Drude plasma energy, Fermi velocity and product of resistivity and mean free path across crystals of three elements

We calculate the Drude plasma energy, Fermi velocity and product of resistivity and mean free path of 10 crystals of three elements with r2SCAN, running the unnamed code, and collect the results in this table. The crystal structures come from an earlier relaxation with PBEsol. Unlike the other columns, the mean atomic mass follows from the formula rather than from the calculations.

```
crystal	structure	mean atomic mass (u)	Drude plasma energy (eV)	mean Fermi velocity (×10⁵ m/s)	resistivity × mean free path (×10⁻¹⁶ Ω m²)
InCuAu	half-Heusler	125.1	8.4	11.423	8.4
TiCoIr2	P4mm	122.8	4.3	2.783	9.8
AlNiPt	I4mm	93.6	5.9	5.484	9.6
NiCu2Ag	I4/mmm	73.4	6.0	6.185	9.2
ZrAlGa2	Heusler	64.4	6.3	4.980	7.9
HfTiN2	R3m	63.6	4.6	5.109	13.2
ZrAlCu2	Heusler	61.3	5.5	7.768	12.2
TaSiC2	P-4m2	58.3	4.7	4.241	10.7
LaNiC2	Amm2	55.4	3.2	3.099	16.1
AlNiCu2	F-43m	53.2	8.0	8.411	6.7
```

AlNiCu2 shows the smallest product of resistivity and mean free path (6.7 ×10⁻¹⁶ Ω m²), while LaNiC2 shows the largest (16.1 ×10⁻¹⁶ Ω m²). In most cases, a crystal whose Drude plasma energy is higher has a smaller product of resistivity and mean free path. The tendency does not hold for ZrAlCu2 and TiCoIr2. Although ZrAlCu2 has a higher Drude plasma energy (5.5 eV, against 4.3 eV for TiCoIr2), its product of resistivity and mean free path of 12.2 ×10⁻¹⁶ Ω m² is larger than the 9.8 ×10⁻¹⁶ Ω m² of TiCoIr2.